**Calculated electronic permittivity and band gap for crystals that contain nitrogen**

The table lists 8 crystals that contain nitrogen with their electronic permittivity and band gap, calculated with PBE+D3(BJ) in the unnamed code.

| crystal | structure | electronic relative permittivity | band gap (eV) |
|---|---|---|---|
| YGaN2 | P-4m2 | 7.08 | 0.436 |
| Zr2TiSnN4Cl4 | Fmm2 | 6.15 | 1.319 |
| GaB3P2N2 | Imm2 | 7.60 | 1.253 |
| Mg2ZnSi3N6 | Cm | 5.10 | 1.325 |
| AlB3P2N2 | Imm2 | 7.53 | 1.016 |
| GaAlN2 | P4/mmm | 6.50 | 1.146 |
| BN | wurtzite | 4.61 | 5.199 |
| Al2GaBN4 | P-6m2 | 5.39 | 1.795 |

The largest band gap belongs to BN, at 5.199 eV. The smallest belongs to YGaN2, at 0.436 eV. The electronic permittivity and the band gap tend to move in opposite directions: a higher electronic permittivity usually means a smaller band gap.

For GaB3P2N2 and YGaN2, the electronic permittivity is 7.60 and 7.08, and the band gap is 1.253 eV and 0.436 eV. Here the crystal with the higher electronic permittivity has the larger band gap, against the tendency. Of the crystals listed, 4 contain boron. Their mean band gap is 2.316 eV, compared with 1.056 eV for the others. PBE+D3(BJ) usually underestimates band gaps compared with measurement.